**The mean nearest-neighbour distance, elastic constant C11, elastic constant C33 and elastic constant C12 of crystals that contain tellurium, as calculated**

Here are 14 crystals that contain tellurium with their mean nearest-neighbour distance, elastic constant C11, elastic constant C33 and elastic constant C12, calculated with Stillinger-Weber using LAMMPS 22 Jul 2025.

```
crystal               mean nearest-neighbour distance (Å)  C11 (GPa)  C33 (GPa)  C12 (GPa)
HgZnTe2 (P-4m2)                                     2.689      75.88      63.31       30.5
CdHg4Te5 (R3m)                                      2.798      65.03      67.20       32.2
HgZnTe2 (R3m)                                       2.678      78.08      69.32       38.2
CdHg4Te4Se (R3m)                                    2.746      67.89      69.65       33.5
ZnTe (wurtzite)                                     2.642      79.41      81.82       38.5
Zn5CdTe5Se (P3m1)                                   2.610      80.39      90.74       39.1
Zn6Te4SeS (P-4m2)                                   2.537     120.84      91.76       46.9
Cd4TeSe2S (P3m1)                                    2.608      87.91      97.93       32.3
Zn2Cd3Te3S2 (R3m)                                   2.561      89.22      99.16       40.6
Zn2Hg2TeSe2S (R3m)                                  2.510     103.34     103.46       51.6
Zn6Te3SeS2 (P-4m2)                                  2.477     147.71     103.80       55.0
Zn4Hg4Te3SeS4 (P3m1)                                2.461     106.86     105.10       53.5
Zn4TeSeS2 (I-42m)                                   2.425     117.99     114.93       63.9
Zn3Cd3TeSe3S2 (P31m)                                2.470     112.58     117.80       43.2
```

- Broadly speaking, a crystal with a larger mean nearest-neighbour distance has a lower elastic constant C33, but the pattern is not strict.
- CdHg4Te5 doesn't follow this. Its mean nearest-neighbour distance is larger than that of HgZnTe2 (P-4m2) (2.798 Å against 2.689 Å), yet its elastic constant C33, 67.20 GPa, is higher than the 63.31 GPa of HgZnTe2 (P-4m2).
- In terms of mean nearest-neighbour distance, the range runs from 2.425 Å for Zn4TeSeS2 up to 2.798 Å for CdHg4Te5.

One caveat: calculations like these can't show that every crystal here can be made, and some exist only on paper.